Using GPAW 26.7.0, the ionisation energy, minimum direct gap and electron affinity of 17 films with (11-20) faces that contain phosphorus were calculated with HSE06@PBE. The results are tabulated below. The geometries used here were obtained from an earlier relaxation with PBEsol.

| crystal | crystal structure | film | ionisation energy (eV) | minimum direct gap (eV) | electron affinity (eV) |
|---|---|---|---|---|---|
| Li3AgPCl(11-20) | R3m | 7.1 Å | 4.975 | 2.6 | 2.4 |
| Zn2PI(11-20) | P3m1 | 8.1 Å | 5.945 | 2.8 | 3.1 |
| Mg3P2(11-20) | P-3m1 | 8.3 Å | 4.750 | 1.6 | 3.1 |
| AlInAsP(11-20) | R3m | 4.1 Å | 5.963 | 2.7 | 3.4 |
| Al2InAsP2(11-20) | P3m1 | 4.0 Å | 6.135 | 2.8 | 3.4 |
| AlIn3P4(11-20) | P3m1 | 8.1 Å | 5.893 | 2.4 | 3.4 |
| Al3AsP2(11-20) | P3m1 | 3.9 Å | 6.354 | 3.1 | 3.5 |
| Ga2AsP(11-20) | P3m1 | 9.8 Å | 5.598 | 2.2 | 3.6 |
| GaAlP2(11-20) | P3m1 | 7.7 Å | 6.155 | 2.6 | 3.6 |
| AlIn2P3(11-20) | P3m1 | 8.1 Å | 5.851 | 2.3 | 3.8 |
| GaInP2(11-20) | R3m | 7.9 Å | 5.362 | 1.5 | 3.9 |
| AlGa2SbP2(11-20) | – | 8 Å, Sb at the surface | 5.351 | 1.9 | 3.9 |
| Al2AsP(11-20) | R3m | 7.9 Å | 5.963 | 2.3 | 4.1 |
| ZnGaPS(11-20) | R3m | 5.7 Å | 6.264 | 2.0 | 4.3 |
| B2PN(11-20) | – | 7 Å, P at the surface | 5.413 | 1.7 | 4.4 |
| Al2GaAsP2(11-20) | P3m1 | 5.9 Å | 5.898 | 1.1 | 4.9 |
| Al2GaP3(11-20) | P3m1 | 5.8 Å | 6.075 | 1.3 | 4.9 |

Where the minimum direct gap is larger, the electron affinity is usually smaller. Not all crystals follow this pattern. For GaAlP2(11-20), the minimum direct gap is 2.6 eV and thus larger than the 1.6 eV of Mg3P2(11-20), while the electron affinity of GaAlP2(11-20) (3.6 eV) is larger than that of Mg3P2(11-20) (3.1 eV). Averaged over the 7 crystals that contain gallium, the electron affinity is 4.2 eV. The remaining crystals average 3.5 eV.